# Table of density, lattice parameter a and elastic constant C33 for crystals of space group P4mm that contain antimony

The calculations used PET-OMAD-S as implemented in UPET 0.3.1. They were carried out for 10 crystals of space group P4mm that contain antimony. The table gives the resulting density, lattice parameter a and elastic constant C33.

\begin{tabular}{lrrr}
\hline
crystal & density (g/cm³) & a (Å) & C33 (GPa) \\
\hline
K2Ca2SbAs & 2.80 & 5.155 & 32.63 \\
BaScAg2Sb4 & 7.22 & 4.330 & 64.30 \\
BaZrAg2Sb4 & 7.65 & 4.305 & 74.32 \\
BaHfAg2Sb4 & 8.40 & 4.301 & 73.23 \\
BaNbAg2Sb4 & 7.83 & 4.280 & 71.69 \\
BaTiAg2Sb4 & 7.44 & 4.280 & 68.70 \\
SrHfSb2Te2 & 7.70 & 4.202 & 56.29 \\
Li2PbBiSb & 6.64 & 4.039 & 43.50 \\
Zn2PbSbP & 6.63 & 4.014 & 72.01 \\
Cu4SbAs & 8.43 & 3.866 & 185.04 \\
\hline
\end{tabular}

Cu4SbAs has the highest elastic constant C33 of the table, 185.04 GPa. K2Ca2SbAs has the lowest, 32.63 GPa. Crystals with a higher elastic constant C33 mostly have a higher density as well.

Zn2PbSbP and SrHfSb2Te2 go against this tendency. Zn2PbSbP has the higher elastic constant C33, 72.01 GPa against 56.29 GPa. Yet its density is lower, 6.63 g/cm³ against 7.70 g/cm³. Down the group, the elastic constant C33 neither rises nor falls all the way: BaTiAg2Sb4 68.70 GPa, BaZrAg2Sb4 74.32 GPa, BaHfAg2Sb4 73.23 GPa.